### Calculated maximum atomic spin moment and density of states near the Fermi level for films with (010) faces

We ran LDA calculations in FLEUR for 6 films with (010) faces. The table shows the resulting maximum atomic spin moment and density of states near the Fermi level. We did not relax the structures again here. They had already been relaxed with PBEsol.

```
crystal,crystal structure,film,max. spin moment of an atom (μB),DOS within 0.2 eV of the Fermi level (states/eV per atom)
FeB4(010),Pnnm,13.2 Å,0.312,0.2
Fe2Co(010),–,"8 Å, Fe at the surface",2.564,1.1
FeCo(010),Cmmm,11.9 Å,2.693,1.1
CrMo(010),Cmmm,6.4 Å,0.000,1.2
FeCoRu(010),–,"8 Å, Ru at the surface",2.213,1.5
NiCuRu(010),Imm2,3.6 Å,0.383,1.8
```

The maximum atomic spin moment ranges from 0.000 μB for CrMo(010) to 2.693 μB for FeCo(010). The maximum atomic spin moment does not follow the density of states near the Fermi level in any obvious way.